### Survey of effective electron mass, effective hole mass and mean nearest-neighbour distance in crystals that contain magnesium

For this screening we calculated the effective electron mass, effective hole mass and mean nearest-neighbour distance of 10 crystals that contain magnesium using r2SCAN+D3(BJ) as implemented in the unnamed plane-wave code, and the results are collected in the table.

| crystal | electron mass (mₑ) | hole mass (mₑ) | mean nearest-neighbour distance (Å) |
|---|---|---|---|
| MgSc2Se4 (R-3m) | 1.85 | 1.2 | 2.539 |
| Mg2AsPSe6 (R3) | 0.60 | 0.9 | 2.345 |
| Mg3Zn2O5 (R-3m) | 0.33 | 1.1 | 2.097 |
| MgSn3O4 (Pmm2) | 0.41 | 0.6 | 2.093 |
| MgZnSn2O4 (P4/nmm) | 0.41 | 0.7 | 2.048 |
| Mg2Bi3SbO12 (Cmm2) | 0.21 | 1.6 | 2.037 |
| MgBiSbO6 (P4_2nm) | 0.25 | 1.5 | 2.006 |
| MgSb2O6 (C2/m) | 0.32 | 3.7 | 1.928 |
| MgP2O6 (C2/m) | 0.47 | 2.0 | 1.576 |
| MgH6C2 (P2_1/c) | 0.47 | 2.2 | 1.216 |

On the whole, the mean nearest-neighbour distance and the effective hole mass run against each other: where the mean nearest-neighbour distance is larger, the effective hole mass tends to be smaller. An exception to this trend shows up with MgSc2Se4 and MgSn3O4. Although MgSc2Se4 has the larger mean nearest-neighbour distance of the two (2.539 Å against 2.093 Å), its effective hole mass is larger, at 1.2 mₑ against 0.6 mₑ. Among these crystals, MgSb2O6 has the largest effective hole mass, at 3.7 mₑ, while MgSn3O4 has the smallest effective hole mass, at 0.6 mₑ.